Overview of the calculated minimum optical phonon frequency and lattice parameter a of crystals of space group R3m that contain selenium

The table reports minimum optical phonon frequency and lattice parameter a for 8 crystals of space group R3m that contain selenium. These values were not measured but calculated, with LDA in SIESTA.

| crystal | min. optical phonon at Γ (cm⁻¹) | a (Å) |
|---|---|---|
| MgSiSeC | 115.14 | 3.65 |
| MgGeSeC | 107.24 | 3.73 |
| MgSnSeC | 98.48 | 3.84 |
| MgPbSeC | 75.42 | 3.91 |
| CdPbTeSe | 67.67 | 4.25 |
| Zn2TeSe | 43.28 | 4.14 |
| Cd2SeS | 35.48 | 4.17 |
| MgHgSe2 | 15.10 | 4.28 |

Crystals with a larger lattice parameter a tend to have a lower minimum optical phonon frequency. One deviation is seen for CdPbTeSe compared with Zn2TeSe: the lattice parameter a is larger for CdPbTeSe (4.25 Å) than for Zn2TeSe (4.14 Å), whereas the minimum optical phonon frequency of CdPbTeSe (67.67 cm⁻¹) is higher than that of Zn2TeSe (43.28 cm⁻¹).